The volume per atom, effective electron mass and formation energy in this table were calculated for 6 crystals of space group P4mm with PBE. The calculations were run in Quantum ESPRESSO 7.5.

```
crystal	volume per atom (Å³)	electron mass (mₑ)	formation energy (eV/atom)
CsTlHBr	38.941	0.4	-0.6390
Li2Pt4BiAsO8	13.174	0.4	-0.9761
NaBiI2F2	27.155	0.3	-1.5949
NaBiBr2F2	20.227	0.3	-1.7468
ZrTi2Pb3O9	14.412	1.0	-2.3654
SrTi2PbO6	12.772	0.7	-2.7137
```

Of all entries, SrTi2PbO6 has the lowest formation energy at -2.7137 eV/atom, and CsTlHBr the highest at -0.6390 eV/atom. Crystals with a higher formation energy mostly also have a larger volume per atom.

Not every pair follows the pattern. For Li2Pt4BiAsO8 and NaBiBr2F2, the formation energies are -0.9761 eV/atom and -1.7468 eV/atom, so Li2Pt4BiAsO8 has the higher formation energy, yet the volumes per atom are 13.174 Å³ and 20.227 Å³, and the volume per atom of Li2Pt4BiAsO8 is the smaller one. Averaged over the 3 crystals that contain oxygen, the formation energy is -2.0184 eV/atom, compared with -1.3269 eV/atom for the rest.